Each row of the table below is one of 6 films that contain gallium. The columns give the band gap, ionisation energy and electron affinity, which we calculated with PBE in SIESTA. Before these calculations, the crystal structures had been relaxed with PBEsol.

| crystal | crystal structure | film | band gap (eV) | ionisation energy (eV) | electron affinity (eV) |
|---|---|---|---|---|---|
| AlGa3AsP3(11-20) | R3m | 9.7 Å | 0.875 | 5.2 | 4.33 |
| Al2GaAsP2(11-20) | P3m1 | 7.8 Å | 1.217 | 5.3 | 4.10 |
| GaAlAs2(11-20) | – | 8 Å, As at the surface | 1.121 | 5.1 | 4.00 |
| Ga2Se3(010) | Cc | 11.7 Å | 1.372 | 5.3 | 3.91 |
| Ga2PN(100) | Pmn2_1 | 7.0 Å | 2.059 | 5.5 | 3.39 |
| ScGaN2(11-20) | P3m1 | 6.7 Å | 2.111 | 4.2 | 2.06 |

Next we compared the electron affinity with the band gap. Crystals with a larger electron affinity mostly had a smaller band gap, though not in every case. The trend breaks for Al2GaAsP2(11-20) and GaAlAs2(11-20). Although the electron affinity of Al2GaAsP2(11-20) is larger (4.10 eV, compared with 4.00 eV for GaAlAs2(11-20)), the band gap of Al2GaAsP2(11-20) is larger (1.217 eV, compared with 1.121 eV).

The largest electron affinity in the table belonged to AlGa3AsP3(11-20), with 4.33 eV, and the smallest to ScGaN2(11-20), with 2.06 eV. The mean electron affinity was 4.14 eV for the 3 crystals that contain aluminium and 3.12 eV for all the others.